The table below contains 9 crystals that contain iodine, together with their density, shear modulus and mean nearest-neighbour distance as calculated in MACE with MACE-MPA-0+D3(BJ). Unlike the other columns, the mean atomic mass is not calculated but taken from the formula.

| crystal | density (g/cm³) | shear modulus (GPa) | mean atomic mass (u) | mean nearest-neighbour distance (Å) |
|---|---|---|---|---|
| Bi4I3Br (Cm) | 6.89 | 7 | 162 | 3.056 |
| La2HSe2I (Pmm2) | 5.66 | 24 | 94 | 2.685 |
| InAgI2Br2 (P2/m) | 5.60 | 8 | 106 | 2.783 |
| ZrIN (Pmmn) | 5.41 | 32 | 77 | 2.420 |
| HfTiI8 (C2) | 5.36 | 7 | 124 | 2.711 |
| Cs2GeI6 (Fm-3m) | 4.88 | 4 | 122 | 3.074 |
| Li2AgI3 (Cmc2_1) | 4.29 | 4 | 84 | 2.740 |
| Cs2RbI3 (I4/mmm) | 3.80 | 5 | 122 | 3.714 |
| Ba2C2S2IN2Cl (Pm) | 3.54 | 10 | 55 | 2.038 |

Crystals with a larger mean nearest-neighbour distance tend to have a lower shear modulus. An exception is found in Bi4I3Br and Li2AgI3: although the mean nearest-neighbour distance of Bi4I3Br is larger (3.056 Å against 2.740 Å), its shear modulus is higher than that of Li2AgI3 (7 GPa against 4 GPa).